## Formation energy and density for crystals that contain gallium, as calculated

The following table holds 17 crystals that contain gallium. For each of them the formation energy and density were calculated with PBEsol, and the program used was the unnamed code.

| crystal | formation energy (eV/atom) | density (g/cm³) |
|---|---|---|
| SrGa2Pt3 (P6/mmm) | -0.87 | 12.450 |
| TiGaRu2 (P4/mmm) | -0.61 | 9.721 |
| LaGa2BiO6 (I-42m) | -2.14 | 8.381 |
| YGa2InO6 (P-3m1) | -2.28 | 6.122 |
| AlGaIn2N4 (R3m) | -0.41 | 6.039 |
| AlGa4InN6 (Cm) | -0.60 | 5.894 |
| AlGa2InBiSbAs2 (Pm) | -0.13 | 5.712 |
| Zr6Al5Ga (C2/m) | -0.47 | 5.577 |
| NbGa2SbO8 (Cm) | -1.96 | 5.349 |
| Y3Sc4GaN8 (Pmmm) | -1.64 | 5.336 |
| Ga2InSb3As2P4 (P1) | 0.04 | 5.222 |
| ScGaO3 (R32) | -2.72 | 5.081 |
| Ga2SbP (I-42d) | -0.24 | 5.077 |
| AlGa4SbAs4 (Cm) | -0.28 | 5.072 |
| GaAlN2 (P-4m2) | -1.01 | 4.741 |
| ScGaO3 (C2/m) | -2.78 | 4.611 |
| AlGaAsP (R3m) | -0.41 | 3.915 |

The density ranges from 3.915 g/cm³ for AlGaAsP up to 12.450 g/cm³ for SrGa2Pt3. In this table, the density and the formation energy show no clear relation to each other.